Table of maximum atomic spin moment, formation energy and mean nearest-neighbour distance: crystals of two elements

The table gives maximum atomic spin moment, formation energy and mean nearest-neighbour distance for 12 crystals of two elements, calculated with HSE06 in the unnamed plane-wave code.

```
crystal   structure  max. spin moment of an atom (μB)  formation energy (eV/atom)  mean nearest-neighbour distance (Å)
Fe7Ni         Fm-3m                              3.22                       0.032                               2.6051
Fe3As      P6_3/mmc                              3.06                      -0.116                               2.5477
VAu3         P4/mmm                              2.27                      -0.234                               2.8191
Co3Pt    Cu3Au type                              2.24                      -0.255                               2.6206
Fe7Co         Fm-3m                              3.19                       0.041                               2.6147
Gd2O3          R-3c                              6.93                      -3.502                               2.2775
Fe7Ru         Fm-3m                              3.29                       0.040                               2.6468
AlFe      CsCl type                              0.99                       0.283                               2.4575
FeNi3    Cu3Au type                              3.57                      -0.252                               2.5160
CoPd8        I4/mmm                              2.57                      -0.206                               2.7155
Fe3As    Cu3Au type                              3.12                      -0.185                               2.6447
MnFe7         Fm-3m                              3.97                       0.075                               2.6535
```

Knowing the mean nearest-neighbour distance of a crystal in this table says little about its maximum atomic spin moment. The maximum atomic spin moment ranges from 0.99 μB for AlFe to 6.93 μB for Gd2O3.